Calculations with WC in FLEUR provide the minimum direct gaps of 18 crystals that contain phosphorus, which are given in the table below. The calculations use structures that had previously been relaxed with r2SCAN. The mean atomic mass is included for reference. It is derived from the formula, not from the calculations.

```
crystal        structure  minimum direct gap (eV)  mean atomic mass (u)
Al2Ga2SbP3            Pm                    0.542                    51
K3P                Fm-3m                    0.969                    37
MgSiAsP       I2_12_12_1                    1.156                    40
MgCdSi2P4            I-4                    1.376                    40
AlInAsP              R3m                    0.648                    62
ScNiP       half-Heusler                    1.343                    45
Be2SiSnP4            I-4                    1.202                    36
MgGeP2             I-42d                    1.335                    40
Al2GaP3             P3m1                    1.994                    36
AlIn3P4               Cm                    0.971                    62
Sr2ZnP2           I4/mmm                    0.906                    61
Sr2AuP           Heusler                    0.876                   101
CaBe2P2            P-3m1                    1.361                    24
AlP          zinc blende                    3.094                    29
KSnP              P6_3mc                    0.789                    63
GaInP2              P3m1                    0.600                    62
Ga4SbP3            P-43m                    0.328                    62
Y2BeP2S            P-6m2                    1.332                    47
```

- AlP shows the largest minimum direct gap in the table (3.094 eV), while the smallest belongs to Ga4SbP3 (0.328 eV).
- A tendency can be seen in the table: a larger minimum direct gap mostly comes with a lower mean atomic mass.
- Not every pair follows this pattern. For ScNiP the minimum direct gap is 1.343 eV and for K3P it is 0.969 eV, so ScNiP has the larger minimum direct gap, yet the mean atomic mass of ScNiP, 45 u, is higher than the 37 u of K3P.
- Another case that does not follow the tendency concerns Sr2AuP and Al2Ga2SbP3. Sr2AuP has the larger minimum direct gap of the two (0.876 eV compared with 0.542 eV), whereas its mean atomic mass is higher, at 101 u compared with 51 u for Al2Ga2SbP3.